Band gaps of crystals that contain phosphorus

The table below lists the band gaps of 11 crystals that contain phosphorus, calculated with HSEsol in the unnamed plane-wave code. All calculations start from structures previously relaxed with rVV10. The mean atomic mass is not a calculated result. It follows directly from the chemical formula.

| crystal | mean atomic mass (u) | band gap (eV) |
|---|---|---|
| BP (P6_3/mmc) | 20.9 | 0.36 |
| Al2B2PN3 (P-6m2) | 18.6 | 0.72 |
| AlBP2 (P3m1) | 24.9 | 0.00 |
| GaB3P2N2 (Pmm2) | 24.0 | 1.13 |
| FePS3 (C2/m) | 36.6 | 2.65 |
| RePBr (P-6m2) | 99.0 | 0.00 |
| NiPS3 (C2/m) | 37.2 | 2.74 |
| Al2B2P3N (P-6m2) | 22.8 | 1.57 |
| WMoP2Cl2 (P-6m2) | 68.8 | 0.00 |
| AlBP2 (P-6m2) | 24.9 | 1.46 |
| AlB2P3 (Amm2) | 23.6 | 1.36 |

Set against the mean atomic mass, the band gap of these crystals shows no evident trend.